## The volume per atom and Poisson's ratio of crystals that contain barium from calculation

Listed below are the volume per atom and Poisson's ratio of 7 crystals that contain barium. All values were calculated with rigid-ion Morse in LAMMPS.

| crystal | structure | volume per atom (Å³) | Poisson's ratio |
|---|---|---|---|
| BaSrZrSnO6 | P4/nmm | 14.197 | 0.25 |
| BaSr4O5 | Immm | 17.768 | 0.27 |
| BaSrZrTiO6 | P4/nmm | 13.425 | 0.28 |
| Ba4Si3GeO12 | P1 | 16.760 | 0.28 |
| Ba3SrZr2O8 | Amm2 | 16.757 | 0.29 |
| BaSrO2 | P-3m1 | 18.937 | 0.29 |
| BaSiO3 | cubic perovskite | 11.341 | 0.33 |

In this set, the Poisson's ratio does not follow the volume per atom in any clear way. In the table, the highest Poisson's ratio belongs to BaSiO3 (0.33) and the lowest Poisson's ratio to BaSrZrSnO6 (0.25).